## Calculated Young's modulus and elastic constant C13 for crystals of space group P6/mmm

The values of Young's modulus and elastic constant C13 below were calculated, not measured. They cover 11 crystals of space group P6/mmm and were obtained with PBEsol in Quantum ESPRESSO 7.5.

| crystal | Young's modulus (GPa) | C13 (GPa) |
|---|---|---|
| ZrB2 | 551.35 | 128.6 |
| YB2 | 368.57 | 86.3 |
| YRu3B2 | 297.98 | 151.1 |
| LaRu3B2 | 272.13 | 148.1 |
| RbC8 | 171.96 | 13.1 |
| Ti | 163.73 | 58.4 |
| CaCu5 | 124.32 | 82.3 |
| CaZn5 | 120.28 | 40.5 |
| Zr | 119.00 | 51.1 |
| NaAu2 | 66.69 | 40.1 |
| LaH2F | 60.45 | 10.4 |

ZrB2 has the highest Young's modulus in the table, at 551.35 GPa. LaH2F has the lowest, at 60.45 GPa. Sorting by the elastic constant C13 roughly sorts the crystals by the Young's modulus as well, in the same direction. One exception involves Zr and RbC8. Of the two, Zr has the higher elastic constant C13, 51.1 GPa to 13.1 GPa. Its Young's modulus, at 119.00 GPa, is lower than the 171.96 GPa of RbC8. A further exception is YRu3B2 compared with ZrB2. The elastic constant C13 of YRu3B2 is higher: 151.1 GPa versus 128.6 GPa. Its Young's modulus is still lower: 297.98 GPa versus 551.35 GPa.